## Crystals that contain zirconium: densities of states near the Fermi level

Calculated densities of states near the Fermi level are tabulated for 8 crystals that contain zirconium. Calculations were done with r2SCAN in VASP. The geometries used here come from an earlier relaxation with PBE. No calculation was needed for the mean atomic mass, which follows directly from the formula.

| crystal | structure | mean atomic mass (u) | DOS within 0.2 eV of the Fermi level (states/eV per atom) |
|---|---|---|---|
| ZrMoN2 | P-6m2 | 54 | 0.41 |
| CaZrNbPbO6 | F-43m | 53 | 0.33 |
| ZrHf2NbN4 | Pmm2 | 75 | 0.32 |
| ZrHfTiS6 | P3m1 | 57 | 0.26 |
| ZrTiSi4 | F222 | 42 | 0.34 |
| ZrTaN2 | P3m1 | 75 | 0.68 |
| ZrHf3N4 | Cmmm | 85 | 0.31 |
| ZrHfSnS6 | P3m1 | 65 | 0.36 |

Of all entries, ZrTaN2 has the highest density of states near the Fermi level (0.68 states/eV per atom) and ZrHfTiS6 the lowest (0.26 states/eV per atom). The density of states near the Fermi level and the mean atomic mass appear unrelated here. The 4 crystals that contain hafnium have a mean density of states near the Fermi level of 0.31 states/eV per atom, the others a mean of 0.44 states/eV per atom.